Crystals that contain zinc: volume per atom, minimum optical phonon frequency and maximum zone-centre phonon frequency without LO shift

This table gives calculated values of the volume per atom, minimum optical phonon frequency and maximum zone-centre phonon frequency without LO shift for 14 crystals that contain zinc, obtained with MACE-MPA-0 in MACE 0.3.16.

```
crystal    structure  volume per atom (Å³)  min. optical phonon at Γ (cm⁻¹)  max. phonon at Γ, no LO shift (cm⁻¹)
HfZn3SnO7       I4mm                 13.06                          -244.58                                 808.3
Ti2ZnCuO6         R3                 10.59                           105.42                                 759.5
Y3Zn2Ag       P4/mmm                 23.38                            67.21                                 130.7
Zn4GeS6           Cc                 20.97                            52.66                                 435.2
CaZnPt3O8        R3m                 12.86                            97.34                                 595.8
ScZnAuC2       P-4m2                 14.84                          -148.44                                 405.6
HfZnSi2O7         C2                 11.92                           -29.39                                1067.5
Mg2ZnCdS4         Cm                 23.12                            52.37                                 333.0
ZnPd5Se       P4/mmm                 16.11                            76.50                                 182.3
Zn2BeSe3        Immm                 17.67                          -285.19                                 245.3
Zn3GeO4         P3m1                 13.53                            27.47                                 538.4
Er2ZnSi       P4/mmm                 21.36                            57.38                                 198.7
Zn6Cu2CO      P4/mmm                 13.91                          -166.94                                 559.8
Zn4P2S        P4/mmm                 18.23                            20.50                                 253.3
```

As a rule, a higher maximum zone-centre phonon frequency without LO shift goes with a smaller volume per atom, though not in every case. The tendency does not hold for Mg2ZnCdS4 and ZnPd5Se. The maximum zone-centre phonon frequency without LO shift of Mg2ZnCdS4, 333.0 cm⁻¹, is higher than that of ZnPd5Se, 182.3 cm⁻¹, but its volume per atom, 23.12 Å³, is larger than the 16.11 Å³ of ZnPd5Se. The volume per atom ranges from 10.59 Å³ for Ti2ZnCuO6 to 23.38 Å³ for Y3Zn2Ag.

In the table, a negative frequency denotes an imaginary frequency. An imaginary frequency shows that the structure is not stable in this form.